# Films with (11-20) faces, computed work function and maximum atomic spin moment

The table holds calculated work function and maximum atomic spin moment of 12 films with (11-20) faces. Method: r2SCAN. Program: VASP. Before these calculations, the structures had been relaxed with PBEsol.

```
crystal          crystal structure                    film  work function (eV)  max. spin moment of an atom (μB)
SrMn2P2(11-20)               P-3m1                   5.7 Å                 3.0                               3.1
Cr2SbTe(11-20)               P-6m2                   6.0 Å                 4.5                               3.8
CoRh(11-20)                   R-3m                   9.1 Å                 4.4                               2.2
NiPt(11-20)                WC type                   6.7 Å                 4.8                               1.0
Ni(11-20)                      hcp                   7.3 Å                 4.2                               0.9
CoCuPt(11-20)                 P3m1                   6.6 Å                 4.7                               2.1
CoNi(11-20)                WC type                   4.9 Å                 4.4                               2.1
FeNi(11-20)                WC type                   8.6 Å                 4.2                               3.1
MnAlPt(11-20)             P6_3/mmc                   8.6 Å                 4.8                               4.0
NiCu(11-20)                      –  7 Å, Cu at the surface                 4.3                               0.7
EuZn2AsP(11-20)               P3m1                   6.1 Å                 3.4                               6.6
NiPd(11-20)                WC type                   6.6 Å                 4.5                               1.0
```

Split the table by whether the crystals contain platinum. The 3 that do have a mean work function of 4.8 eV. The others have a mean of 4.1 eV. Here the work function says little about the maximum atomic spin moment. No clear trend is seen.